### Electron affinity, ionisation energy and minimum direct gap across single layers

The table below lists electron affinity, ionisation energy and minimum direct gap for 11 single layers. These are calculated values, obtained with rev-vdW-DF2 using CP2K. The atomic positions and cell shapes were taken from a prior r2SCAN+D3(BJ) relaxation.

| crystal | electron affinity (eV) | ionisation energy (eV) | minimum direct gap (eV) |
|---|---|---|---|
| TiGeTe6 | 4.55 | 5.0 | 0.500 |
| WMoSe4 | 3.88 | 5.4 | 1.504 |
| WMo2Se6 | 3.90 | 5.4 | 1.493 |
| BaSnF4 | 1.58 | 5.7 | 4.538 |
| MoSeS | 4.21 | 5.8 | 1.556 |
| Ga3In3Se4S2 | 4.36 | 5.9 | 1.738 |
| ZrHf3Se3S5 | 5.35 | 6.1 | 0.890 |
| Hf4TiSnS12 | 6.06 | 6.6 | 0.544 |
| HfS2 | 5.24 | 6.6 | 2.140 |
| HfSn3S8 | 6.22 | 7.1 | 0.909 |
| CdMoTeO6 | 4.87 | 8.2 | 3.358 |

On the whole, the electron affinity rises along with the ionisation energy: where the ionisation energy is higher, the electron affinity is usually larger too. An example that does not fit is BaSnF4 against TiGeTe6: 5.7 eV against 5.0 eV in ionisation energy, but 1.58 eV against 4.55 eV in electron affinity, so the electron affinity of BaSnF4 is smaller. Another exception shows up when CdMoTeO6 is compared with Hf4TiSnS12. The ionisation energy of CdMoTeO6 is higher, 8.2 eV against 6.6 eV, yet its electron affinity is smaller: 4.87 eV for CdMoTeO6 and 6.06 eV for Hf4TiSnS12. The ionisation energy is almost identical for BaSnF4 (5.7 eV) and MoSeS (5.8 eV), while the electron affinity is quite different: 1.58 eV against 4.21 eV.